### Crystals that contain hafnium and their calculated mean nearest-neighbour distance, density and formation energy

For 17 crystals that contain hafnium, the mean nearest-neighbour distance, density and formation energy listed here were obtained from calculations with r2SCAN, carried out in the unnamed code. It should be understood that the mean atomic mass follows from the formula and is not a calculated result. It should be borne in mind that such calculations do not establish whether all these crystals can be made. Some of them are purely hypothetical.

```json
[
  {"crystal": "ZrHfGe2O6 (Pmm2)", "mean nearest-neighbour distance (Å)": 2.046, "density (g/cm³)": 6.1, "mean atomic mass (u)": 51, "formation energy (eV/atom)": -2.401},
  {"crystal": "ZrHfSiB (P4/mmm)", "mean nearest-neighbour distance (Å)": 2.565, "density (g/cm³)": 7.6, "mean atomic mass (u)": 77, "formation energy (eV/atom)": -0.434},
  {"crystal": "Y3HfN4 (Cmmm)", "mean nearest-neighbour distance (Å)": 2.344, "density (g/cm³)": 7.6, "mean atomic mass (u)": 63, "formation energy (eV/atom)": -1.984},
  {"crystal": "Ce3HfO8 (P4/mmm)", "mean nearest-neighbour distance (Å)": 2.299, "density (g/cm³)": 7.9, "mean atomic mass (u)": 61, "formation energy (eV/atom)": -3.675},
  {"crystal": "Hf3C3N8 (Imm2)", "mean nearest-neighbour distance (Å)": 1.552, "density (g/cm³)": 7.9, "mean atomic mass (u)": 49, "formation energy (eV/atom)": -0.194},
  {"crystal": "HfNbO4 (I4_1/a)", "mean nearest-neighbour distance (Å)": 1.998, "density (g/cm³)": 8.4, "mean atomic mass (u)": 56, "formation energy (eV/atom)": -3.134},
  {"crystal": "HfNbO4 (Pmmn)", "mean nearest-neighbour distance (Å)": 2.042, "density (g/cm³)": 8.6, "mean atomic mass (u)": 56, "formation energy (eV/atom)": -3.142},
  {"crystal": "ZrHf2NbO8 (R3m)", "mean nearest-neighbour distance (Å)": 2.176, "density (g/cm³)": 8.6, "mean atomic mass (u)": 56, "formation energy (eV/atom)": -3.403},
  {"crystal": "LaHfNO2 (I2_12_12_1)", "mean nearest-neighbour distance (Å)": 2.175, "density (g/cm³)": 8.7, "mean atomic mass (u)": 73, "formation energy (eV/atom)": -3.108},
  {"crystal": "HfTiW2O8 (Cmm2)", "mean nearest-neighbour distance (Å)": 1.959, "density (g/cm³)": 8.8, "mean atomic mass (u)": 60, "formation energy (eV/atom)": -2.688},
  {"crystal": "HfSnO4 (I4_1/a)", "mean nearest-neighbour distance (Å)": 2.003, "density (g/cm³)": 8.8, "mean atomic mass (u)": 60, "formation energy (eV/atom)": -2.748},
  {"crystal": "Zr2HfCN2 (P3m1)", "mean nearest-neighbour distance (Å)": 2.286, "density (g/cm³)": 9.1, "mean atomic mass (u)": 67, "formation energy (eV/atom)": -1.692},
  {"crystal": "HfAlCu2 (P4mm)", "mean nearest-neighbour distance (Å)": 2.585, "density (g/cm³)": 9.3, "mean atomic mass (u)": 83, "formation energy (eV/atom)": -0.207},
  {"crystal": "Hf3Nb3B4 (Amm2)", "mean nearest-neighbour distance (Å)": 2.253, "density (g/cm³)": 10.5, "mean atomic mass (u)": 86, "formation energy (eV/atom)": -0.609},
  {"crystal": "Hf3VN4 (Pmmm)", "mean nearest-neighbour distance (Å)": 2.222, "density (g/cm³)": 11.9, "mean atomic mass (u)": 80, "formation energy (eV/atom)": -1.746},
  {"crystal": "Hf2RuC (P6_3/mmc)", "mean nearest-neighbour distance (Å)": 2.405, "density (g/cm³)": 12.9, "mean atomic mass (u)": 118, "formation energy (eV/atom)": -0.653},
  {"crystal": "Hf3CN2 (Cmcm)", "mean nearest-neighbour distance (Å)": 2.264, "density (g/cm³)": 13.4, "mean atomic mass (u)": 96, "formation energy (eV/atom)": -1.700}
]
```

A tendency is apparent: the mean atomic mass is mostly higher in those crystals where the density is higher. Compare HfTiW2O8 and ZrHfSiB: the density is higher for HfTiW2O8 (8.8 g/cm³ against 7.6 g/cm³), whereas the mean atomic mass of HfTiW2O8 is lower (60 u against 77 u). This does not follow the tendency. Despite having heavier atoms, ZrHfSiB has the lower density. Its volume per atom is 16.9 Å³, against 11.4 Å³ for HfTiW2O8, and this accounts for the difference. Of the crystals in the table, Hf3CN2 has the highest density, at 13.4 g/cm³, and ZrHfGe2O6 the lowest, at 6.1 g/cm³.